SIESTA was used with LDA to calculate the density of states near the Fermi level and maximum atomic spin moment of the 12 crystals that contain oxygen tabulated below. The crystal structures had been relaxed beforehand with PBE, not with the method used for these calculations. The column giving mean atomic mass is obtained from each formula and is not an outcome of the calculations. The calculations say nothing about whether all of these crystals can be made. Some have only ever been proposed in theory.

```
crystal    structure  mean atomic mass (u)  DOS within 0.2 eV of the Fermi level (states/eV per atom)  max. spin moment of an atom (μB)
BaYFeCuO5       P4mm                    47                                                       0.22                              3.56
Ba2TiTaO6     P4/mmm                    60                                                       0.23                              0.00
Mn3Cu2O5        R-3m                    37                                                       0.45                              4.10
Li2TaOsO6         R3                    48                                                       0.53                              0.99
VO2         P4_2/mnm                    28                                                       0.56                              0.97
Sr2OsGeO6      Fm-3m                    53                                                       0.61                              0.00
TiTaO4          Cmmm                    49                                                       0.65                              0.00
NbRuO4          Cmmm                    43                                                       0.67                              0.60
SrRuO3        I4/mcm                    47                                                       0.68                              0.98
Ni2CuO3        P-3m1                    38                                                       0.68                              1.02
TiTaO4         I-4m2                    49                                                       0.70                              0.63
MnNi2O3        P-3m1                    37                                                       0.94                              3.93
```

VO2 and SrRuO3 have nearly the same maximum atomic spin moment (0.97 μB and 0.98 μB) but clearly different values of mean atomic mass (28 u and 47 u). Sorting the table by maximum atomic spin moment shows that the mean atomic mass is mostly lower where the maximum atomic spin moment is larger, though not in every case. The trend does not hold for BaYFeCuO5 and VO2. Although BaYFeCuO5 has the larger maximum atomic spin moment of the two (3.56 μB versus 0.97 μB), its mean atomic mass of 47 u is higher than that of VO2 (28 u). The same holds for Li2TaOsO6 compared with NbRuO4: although the maximum atomic spin moment of Li2TaOsO6 (0.99 μB) is larger than that of NbRuO4 (0.60 μB), the mean atomic mass of Li2TaOsO6 is higher, at 48 u against 43 u. Splitting the table, the 3 crystals that contain copper average 2.89 μB in maximum atomic spin moment, and the remainder 0.90 μB.